All entries in the table come from PBEsol calculations in Quantum ESPRESSO and give the density of states near the Fermi level and substitution energy of 10 point defects in crystals that contain indium.

| crystal | crystal structure | defect | DOS within 0.4 eV of the Fermi level (states/eV per atom) | substitution energy (eV) |
|---|---|---|---|---|
| InN | rock salt | Pb-doped, cell of 32 atoms | 0.07 | 1.731 |
| LiInAg2 | Heusler | Ga-doped, cell of 32 atoms | 0.28 | 0.854 |
| InAg3 | Cu3Au type | Pb-doped, cell of 32 atoms | 0.32 | 0.727 |
| In4Sb3As | P3m1 | Sn-doped, cell of 32 atoms | 0.11 | 0.556 |
| InHgPt | P3m1 | Cd-doped, cell of 36 atoms | 0.39 | 0.432 |
| In | I4/mmm | Mg-doped, cell of 27 atoms | 0.44 | -0.168 |
| InAuTe2 | P3m1 | Zr-doped, cell of 36 atoms | 0.29 | -0.187 |
| InCu2Ag3 | P-6m2 | Au-doped, cell of 24 atoms | 0.28 | -0.202 |
| GaIn2SbAs2 | P3m1 | Mg-doped, cell of 24 atoms | 0.13 | -0.429 |
| LiInO | P4/mmm | F-doped, cell of 24 atoms | 0.14 | -1.887 |

No clear trend connects density of states near the Fermi level with substitution energy in this set. Pb-doped InN has the highest substitution energy (1.731 eV) and F-doped LiInO the lowest substitution energy (-1.887 eV).

The defects are neutral, and their energies refer to atoms exchanged with the pure elements.